**Calculated elastic constant C12 and volume per atom of crystals of two elements**

This table holds calculated elastic constant C12 and volume per atom for 15 crystals of two elements. The calculations were done in the unnamed plane-wave code at the r2SCAN level.

\begin{tabular}{lrrr}
\hline
crystal & structure & C12 (GPa) & volume per atom (Å³) \\
\hline
MoB2 & P6/mmm & 135 & 8.74 \\
RuO2 & Pa-3 & 213 & 9.44 \\
TiB & I4\_1/amd & 91 & 10.56 \\
HfO2 & P4\_2/nmc & 247 & 11.09 \\
Cr3Si & Pm-3n & 139 & 11.24 \\
Cr3Ge2 & P-6m2 & 177 & 13.68 \\
MoO3 & P4/nmm & 147 & 14.21 \\
TaNb2 & I4/mmm & 138 & 18.01 \\
Cd3Cu & Cu3Au type & 66 & 18.33 \\
IrAs3 & Im-3 & 73 & 19.29 \\
Na2Se & P6\_3/mmc & 41 & 22.64 \\
ZnSe & R3m & 49 & 22.75 \\
LaAg2 & P6/mmm & 76 & 24.71 \\
NaIn2 & P6\_3/mmc & 23 & 26.40 \\
SiSn7 & P3m1 & 31 & 33.24 \\
\hline
\end{tabular}

Of the crystals in the table, HfO2 has the highest elastic constant C12 (247 GPa) and NaIn2 the lowest (23 GPa). As a rule, the volume per atom is smaller where the elastic constant C12 is higher, though the rule is not strict. The tendency does not hold for Cr3Ge2 and MoB2. With 177 GPa against 135 GPa, Cr3Ge2 has the higher elastic constant C12, but with 13.68 Å³ against 8.74 Å³, its volume per atom is larger. Likewise, MoO3 does not follow the tendency when set beside TiB. Although MoO3 has a higher elastic constant C12 than TiB (147 GPa and 91 GPa), its volume per atom is larger, at 14.21 Å³ against 10.56 Å³ for TiB.